# Calculated shear modulus and elastic constant C12 for crystals of four elements

The table lists 8 crystals of four elements together with their shear modulus and elastic constant C12, as calculated with PET-OMat-S in UPET 0.3.1.

```
crystal      structure  shear modulus (GPa)  C12 (GPa)
Hf2TaWN2          P4mm                 81.4     162.52
Sr2NbVO6        P4/mmm                 76.7     108.17
AlGa2PN2          P3m1                 66.8      64.44
CaMnCoP2         I-4m2                 70.8      58.74
Cd5Hg2TeS6         R3m                 15.9      35.86
ZnCd3Te2Se2       P3m1                 15.9      31.86
Mg4CdSe3S2       I-4m2                 16.8      28.55
Mg4Zn3CdTe8        R3m                 14.5      26.24
```

None of the other crystals reaches the elastic constant C12 of Hf2TaWN2, which is 162.52 GPa, and none goes below that of Mg4Zn3CdTe8, which is 26.24 GPa. Where the elastic constant C12 is higher, the shear modulus is usually higher too. A case that breaks the pattern is Cd5Hg2TeS6 next to Mg4CdSe3S2. Its elastic constant C12 is higher, 35.86 GPa compared with 28.55 GPa, and still its shear modulus is lower, 15.9 GPa compared with 16.8 GPa.

Calculations of this kind don't show whether all of these crystals can be made, and some of them exist only on paper.